## Defect formation energy and maximum shift of a host atom of zinc interstitials

The table below lists defect formation energy and maximum shift of a host atom for 6 zinc interstitials, all calculated with SevenNet-0 in SevenNet 0.13.0.

```
crystal,crystal structure,defect,defect formation energy (eV),max. shift of a host atom (Å)
ZnSiN2,P3m1,"Zn interstitial, cell of 37 atoms",4.65,1.34
Zn,hcp,"Zn interstitial, cell of 37 atoms",1.04,0.57
ZnCdO2,Cm,"Zn interstitial, +3% biaxial strain in the (10-10) plane, cell of 37 atoms",0.64,0.55
Mg2Zn2CdO5,R3m,"Zn interstitial, cell of 31 atoms",2.28,0.34
Zn5Se4S,R3m,"Zn interstitial, cell of 31 atoms",1.77,0.25
ZnSe,wurtzite,"Zn interstitial, cell of 37 atoms",2.93,0.13
```

The maximum shift of a host atom ranges from 0.13 Å for the Zn interstitial in ZnSe to 1.34 Å for the Zn interstitial in ZnSiN2. Sorting the table by defect formation energy does not bring the maximum shifts of a host atom into any clear order. Each defect is neutral, and its energy assumes that atoms are exchanged with the pure elements.